Here we compare 12 point defects in crystals that contain silicon in terms of their distance to the site's neighbours and change in volume per atom. The values were computed with PBE, using VASP 6.6.1.

```
crystal    crystal structure                      defect  mean distance to neighbours (Å)  change in volume (%)
TiNbSi2                 Immm  Hf-doped, cell of 32 atoms                             2.86                 0.801
Pt4Si3Ge                  Pm                    16.7% As                             2.75                 2.314
WMo2Si6                 C222                      25% Ta                             2.66                 1.331
Si5Ge3Sn2                R3m                    16.7% As                             2.62                 0.460
Co8Si7Ge                  R3                    6.25% Ru                             2.61                 1.531
TiCoNiSi6               P3m1                    4.17% Ga                             2.58                 0.746
SiGe3Sn2                P3m1  Al-doped, cell of 24 atoms                             2.54                −2.017
MnSi2                 I4/mcm  As-doped, cell of 24 atoms                             2.47                 0.918
Si11Sn                  P3m1   P-doped, cell of 48 atoms                             2.38                −0.441
Si3N4                 P6_3/m   S-doped, cell of 42 atoms                             2.16                 3.014
SiGeSn2O8               Pmmm  In-doped, cell of 48 atoms                             2.14                 0.762
ZrHfSi2O8              I-4m2  Fe-doped, cell of 36 atoms                             1.76                 1.460
```

Knowing the distance to the site's neighbours of a crystal here tells us little about its change in volume per atom, since the two do not appear to be related in any clear way. For the 4 crystals that contain tin, the change in volume per atom averages −0.309 %. The other crystals in the table average 1.514 %.